Crystals of three elements, calculated formation energy and mean nearest-neighbour distance

This table holds calculated formation energy and mean nearest-neighbour distance for 12 crystals of three elements. The method is SevenNet-l3i5+D3(BJ), and the program is SevenNet 0.13.0. Unlike the other columns, mean atomic mass is taken from the formula rather than calculated.

```
crystal            formation energy (eV/atom)  mean atomic mass (u)  mean nearest-neighbour distance (Å)
Sb2TeSe4 (C2/m)                         -0.11                  98.1                                 2.71
Cd2BrCl3 (Fmm2)                         -1.08                  68.5                                 2.52
Ga3InSe4 (P3m1)                         -0.52                  80.0                                 2.51
Ga2InAs3 (P6_3mc)                       -0.24                  79.8                                 2.50
YAgF4 (R-3m)                            -3.08                  45.5                                 2.29
Zr2N2O (I4/mmm)                         -2.05                  45.3                                 2.05
MgZnF4 (I4_1md)                         -2.98                  27.6                                 2.01
Ge3Sn3N8 (Imm2)                          0.00                  49.0                                 2.01
HfTiO4 (P2_1)                           -3.29                  48.4                                 1.97
InAlN2 (P3m1)                           -0.65                  42.5                                 1.96
MgGeO3 (Cmcm)                           -2.11                  29.0                                 1.94
HfGeO4 (I4_1/a)                         -2.69                  52.5                                 1.84
```

A larger mean nearest-neighbour distance tends to go with a higher mean atomic mass. Compare MgZnF4 with HfGeO4. With 2.01 Å, MgZnF4 has the larger mean nearest-neighbour distance (against 1.84 Å), yet its mean atomic mass of 27.6 u is lower than the 52.5 u of HfGeO4. Of all entries, Sb2TeSe4 has the largest mean nearest-neighbour distance (2.71 Å) and HfGeO4 the smallest (1.84 Å).